# Calculated minimum direct gap, formation energy and volume per atom of crystals that contain oxygen

The calculations used PBE as implemented in ABINIT. They were carried out for 11 crystals that contain oxygen. The table gives the resulting minimum direct gap, formation energy and volume per atom. The mean atomic mass depends only on the formula. It is not an output of the calculations.

| crystal | structure | mean atomic mass (u) | minimum direct gap (eV) | formation energy (eV/atom) | volume per atom (Å³) |
|---|---|---|---|---|---|
| TiO2 | P4_2/mnm | 26.62 | 1.9 | -3.0191 | 10.625 |
| Mg2ZnO3 | Immm | 27.00 | 3.3 | -2.2105 | 9.787 |
| YVSi2O8 | I-4m2 | 27.00 | 0.8 | -2.5420 | 10.903 |
| VInO4 | Cmmm | 38.29 | 0.6 | -1.8158 | 11.628 |
| CaSnO3 | cubic perovskite | 41.36 | 2.3 | -2.0066 | 13.371 |
| LuAlGa2O6 | R3 | 43.74 | 3.5 | -2.4472 | 10.473 |
| HfGeO4 | Cmmm | 52.52 | 1.5 | -2.4474 | 11.267 |
| SrHfO3 | cubic perovskite | 62.82 | 4.1 | -3.3037 | 14.192 |
| SrHfO3 | I4/mcm | 62.82 | 4.2 | -3.3342 | 13.894 |
| HfO2 | P4_2/nmc | 70.16 | 4.7 | -3.4287 | 11.249 |
| Cs6IClO2 | P-6m2 | 99.18 | 1.7 | -1.3477 | 41.269 |

Sorted by volume per atom, the table starts with Mg2ZnO3 at 9.787 Å³. It ends with Cs6IClO2 at 41.269 Å³. In most pairs of crystals, the one with the higher mean atomic mass also has the larger volume per atom. HfO2 does not fit this pattern when set beside CaSnO3. Its mean atomic mass is higher, 70.16 u against 41.36 u. Its volume per atom is smaller, 11.249 Å³ against 13.371 Å³. A further counterexample is LuAlGa2O6 compared with YVSi2O8. The mean atomic mass of LuAlGa2O6 is 43.74 u. The mean atomic mass of YVSi2O8 is 27.00 u. Even so, the volume per atom of LuAlGa2O6 is smaller: 10.473 Å³ for LuAlGa2O6 against 10.903 Å³ for YVSi2O8. Volumes from PBE tend to be slightly larger than measured ones. The densities come out slightly too low as a result.